**Band gaps on the k-point mesh of crystals of space group Pnma**

Calculations with r2SCAN in VASP gave the band gaps on the k-point mesh of the 8 crystals of space group Pnma listed here. The crystal structures had been relaxed beforehand with PBE+U. Gaps under 0.1 eV are given as zero. The mean atomic mass was not a calculated result. It followed directly from the chemical formula.

```json
[
  {"crystal": "CoCuAgO2", "gap on the k-point mesh (eV)": 0.00, "mean atomic mass (u)": 52.47},
  {"crystal": "SrNi2O4", "gap on the k-point mesh (eV)": 0.00, "mean atomic mass (u)": 38.43},
  {"crystal": "V2TlO4", "gap on the k-point mesh (eV)": 0.00, "mean atomic mass (u)": 52.89},
  {"crystal": "ErNiO3", "gap on the k-point mesh (eV)": 0.00, "mean atomic mass (u)": 54.79},
  {"crystal": "MnCoAgO4", "gap on the k-point mesh (eV)": 0.47, "mean atomic mass (u)": 40.82},
  {"crystal": "VCdO3", "gap on the k-point mesh (eV)": 0.86, "mean atomic mass (u)": 42.27},
  {"crystal": "BeFe2O4", "gap on the k-point mesh (eV)": 0.90, "mean atomic mass (u)": 26.39},
  {"crystal": "CrBeCoO4", "gap on the k-point mesh (eV)": 1.91, "mean atomic mass (u)": 26.28}
]
```

A higher mean atomic mass mostly went together with a smaller band gap on the k-point mesh. Compared with SrNi2O4, VCdO3 had a higher mean atomic mass, 42.27 u against 38.43 u, but a larger band gap on the k-point mesh, 0.86 eV against 0.00 eV, contrary to the tendency. Although the mean atomic mass of BeFe2O4 (26.39 u) was close to that of CrBeCoO4 (26.28 u), the band gap on the k-point mesh differed markedly between them, 0.90 eV against 1.91 eV.